For 9 crystals that contain sulfur, the table gives band gaps. The values come from LDA calculations run in PySCF 2.15.1. Before these calculations, all structures had been relaxed with rev-vdW-DF2. The mean atomic mass is not a calculated result. It follows from the formula.

```json
[
  {"crystal": "Pb4SeS3 (P4/mmm)", "mean atomic mass (u)": 125.5, "band gap (eV)": 0.2},
  {"crystal": "PbS (rock salt)", "mean atomic mass (u)": 119.6, "band gap (eV)": 0.3},
  {"crystal": "Sn2SbS2I3 (Cmc2_1)", "mean atomic mass (u)": 100.5, "band gap (eV)": 0.6},
  {"crystal": "WSn4Se8S2 (P3m1)", "mean atomic mass (u)": 90.3, "band gap (eV)": 0.0},
  {"crystal": "GeSnS2 (Pmc2_1)", "mean atomic mass (u)": 63.9, "band gap (eV)": 0.9},
  {"crystal": "GeSnS2 (P2_1/m)", "mean atomic mass (u)": 63.9, "band gap (eV)": 0.7},
  {"crystal": "Ge2Sb2S5 (P-3m1)", "mean atomic mass (u)": 61.0, "band gap (eV)": 0.3},
  {"crystal": "GeS (Cmcm)", "mean atomic mass (u)": 52.3, "band gap (eV)": 0.3},
  {"crystal": "GeS (rock salt)", "mean atomic mass (u)": 52.3, "band gap (eV)": 0.0}
]
```

In this table, mean atomic mass and band gap show no clear relation. Split by whether they contain tin, the crystals differ in mean band gap: 0.6 eV for those 4, 0.2 eV for the others.